**Calculated elastic constant C13 and transverse speed of sound for crystals of space group I-4**

Listed are 14 crystals of space group I-4 with their elastic constant C13 and transverse speed of sound, as calculated with PET-MAD-S 1.6 in UPET 0.3.1.

| crystal | C13 (GPa) | transverse speed of sound (km/s) |
|---|---|---|
| Si4GeC5 | 123.51 | 6.7 |
| Si4SnC5 | 122.44 | 6.1 |
| Si4PbC5 | 129.92 | 5.2 |
| ZrSi4C5 | 152.30 | 5.1 |
| Al4GaAs5 | 49.40 | 3.2 |
| Si4Ge5Sn | 51.22 | 3.1 |
| ZnCu2SiS4 | 67.16 | 2.9 |
| ZnBeSn2As4 | 43.97 | 2.6 |
| Al2CuAgS4 | 63.04 | 2.6 |
| ZnCu2GeSe4 | 51.39 | 2.2 |
| BaCaW2O8 | 51.02 | 2.2 |
| AlGaCu2Te4 | 42.34 | 2.0 |
| Cu2HgSnSe4 | 50.17 | 1.7 |
| LiZnPTe4 | 18.16 | 1.6 |

Crystals with a higher elastic constant C13 mostly have a higher transverse speed of sound. Against this tendency, ZnCu2GeSe4 has a higher elastic constant C13 than Al4GaAs5 (51.39 GPa against 49.40 GPa) and still a lower transverse speed of sound (2.2 km/s against 3.2 km/s).